The table below lists mean nearest-neighbour distance, layer spacing and energy above the bulk for 8 sheets that contain germanium. All values were calculated with MACE-MPA-0+D3(BJ) in MACE.

```
crystal    mean nearest-neighbour distance (Å)  layer spacing (Å)  energy above the bulk (J/m²)
Hg2GeO4                                   1.86               3.04                         0.698
GeSnSe2S2                                 2.52               5.89                         0.411
GeP                                       2.36               6.30                         0.584
SiGe5P6                                   2.33               6.36                         0.575
Ge3As2P                                   2.40               6.52                         0.577
GePbAs2                                   2.59               6.57                         0.655
NaGeI3                                    2.81               7.21                         0.367
LaYGeI2                                   3.07              10.47                         0.313
```

Crystals with a larger mean nearest-neighbour distance mostly have a lower energy above the bulk. It is a tendency, not a strict rule. GePbAs2 and SiGe5P6 go against this. GePbAs2 has the larger mean nearest-neighbour distance, 2.59 Å against 2.33 Å. Yet its energy above the bulk is higher, 0.655 J/m² against 0.575 J/m². The energy above the bulk of Hg2GeO4 is the highest here, 0.698 J/m². The energy above the bulk of LaYGeI2 is the lowest, 0.313 J/m².